### Computed change in volume per atom and density of states near the Fermi level for a set of point defects in crystals that contain zirconium

We compute the change in volume per atom and density of states near the Fermi level of 16 point defects in crystals that contain zirconium with r2SCAN, using VASP, and collect the results in the table below.

```json
[
  {"crystal": "ZrAs", "crystal structure": "P6_3/mmc", "defect": "25% P", "change in volume (%)": -2.561, "DOS within 0.4 eV of the Fermi level (states/eV per atom)": 0.3},
  {"crystal": "ZrCo2Si2", "crystal structure": "I4/mmm", "defect": "V-doped, cell of 25 atoms", "change in volume (%)": -1.027, "DOS within 0.4 eV of the Fermi level (states/eV per atom)": 0.5},
  {"crystal": "Zr5HfN6", "crystal structure": "C2/m", "defect": "16.7% C", "change in volume (%)": 1.479, "DOS within 0.4 eV of the Fermi level (states/eV per atom)": 0.3},
  {"crystal": "ZrTi2N3", "crystal structure": "I4/mmm", "defect": "Sn-doped, cell of 30 atoms", "change in volume (%)": 2.068, "DOS within 0.4 eV of the Fermi level (states/eV per atom)": 0.4},
  {"crystal": "Zr2Hf3N5", "crystal structure": "R-3m", "defect": "O-doped, cell of 30 atoms", "change in volume (%)": 0.093, "DOS within 0.4 eV of the Fermi level (states/eV per atom)": 0.3},
  {"crystal": "Zr8N5", "crystal structure": "P-4m2", "defect": "12.5% Sn", "change in volume (%)": 2.278, "DOS within 0.4 eV of the Fermi level (states/eV per atom)": 0.4},
  {"crystal": "ZrHfN2", "crystal structure": "P-6m2", "defect": "5.56% C", "change in volume (%)": 0.419, "DOS within 0.4 eV of the Fermi level (states/eV per atom)": 0.2},
  {"crystal": "ZrGa3", "crystal structure": "I4/mmm", "defect": "6.67% Al", "change in volume (%)": -0.175, "DOS within 0.4 eV of the Fermi level (states/eV per atom)": 0.3},
  {"crystal": "ZrWN2", "crystal structure": "P-6", "defect": "16.7% Hf", "change in volume (%)": -0.258, "DOS within 0.4 eV of the Fermi level (states/eV per atom)": 0.2},
  {"crystal": "Zr3Ti2Si3", "crystal structure": "P6_3/mcm", "defect": "12.5% Hf", "change in volume (%)": 0.987, "DOS within 0.4 eV of the Fermi level (states/eV per atom)": 0.5},
  {"crystal": "ZrAl3", "crystal structure": "I4/mmm", "defect": "25% Y", "change in volume (%)": 3.021, "DOS within 0.4 eV of the Fermi level (states/eV per atom)": 0.3},
  {"crystal": "ZrCuSi2", "crystal structure": "P4/nmm", "defect": "12.5% Ta", "change in volume (%)": -1.502, "DOS within 0.4 eV of the Fermi level (states/eV per atom)": 0.3},
  {"crystal": "ZrH", "crystal structure": "P4_2/mmc", "defect": "12.5% Hf", "change in volume (%)": -0.836, "DOS within 0.4 eV of the Fermi level (states/eV per atom)": 0.5},
  {"crystal": "ZrTi4N5", "crystal structure": "Immm", "defect": "20% O", "change in volume (%)": 0.201, "DOS within 0.4 eV of the Fermi level (states/eV per atom)": 0.5},
  {"crystal": "ZrTi5N6", "crystal structure": "P-3m1", "defect": "5.56% B", "change in volume (%)": 1.059, "DOS within 0.4 eV of the Fermi level (states/eV per atom)": 0.4},
  {"crystal": "Zr4HfN5", "crystal structure": "I4/mmm", "defect": "25% Ti", "change in volume (%)": -3.532, "DOS within 0.4 eV of the Fermi level (states/eV per atom)": 0.4}
]
```

ZrAl3 with 25% Y has the largest change in volume per atom in the table (3.021 %), and Zr4HfN5 with 25% Ti has the smallest change in volume per atom (-3.532 %). No systematic connection between change in volume per atom and density of states near the Fermi level appears in these data.